**Computed work function and density of states near the Fermi level across films that contain silicon**

The table below lists the work function and density of states near the Fermi level of 8 films that contain silicon, all calculated with r2SCAN in VASP. Before these calculations, the crystal structures had been relaxed with PBEsol.

| crystal | crystal structure | film | work function (eV) | DOS within 0.2 eV of the Fermi level (states/eV per atom) |
|---|---|---|---|---|
| CoSi2(110) | fluorite | 3.8 Å | 4.91 | 0.594 |
| Ru2SiGe(110) | P4/mmm | 4.2 Å | 4.77 | 0.709 |
| Pd2SiGe(100) | Pmn2_1 | 7.0 Å | 4.61 | 0.340 |
| CaSi2(11-20) | CdI2 type | 15.5 Å | 4.01 | 0.196 |
| NbWSi4(100) | C2/m | 4.0 Å | 4.43 | 0.776 |
| NbSiAs(100) | P4/nmm | 5.2 Å | 4.59 | 0.691 |
| NiSi(001) | Pnma | 5.5 Å | 4.31 | 0.553 |
| MoSi2C3(010) | Imm2 | 19.2 Å | 5.23 | 0.354 |

Knowing the work function of a crystal here says little about its density of states near the Fermi level. MoSi2C3(010) tops the list for work function with 5.23 eV, while CaSi2(11-20) comes last with 4.01 eV. Pd2SiGe(100) and NbSiAs(100) have nearly the same work function, 4.61 eV and 4.59 eV, but clearly different densities of states near the Fermi level: 0.340 states/eV per atom and 0.691 states/eV per atom.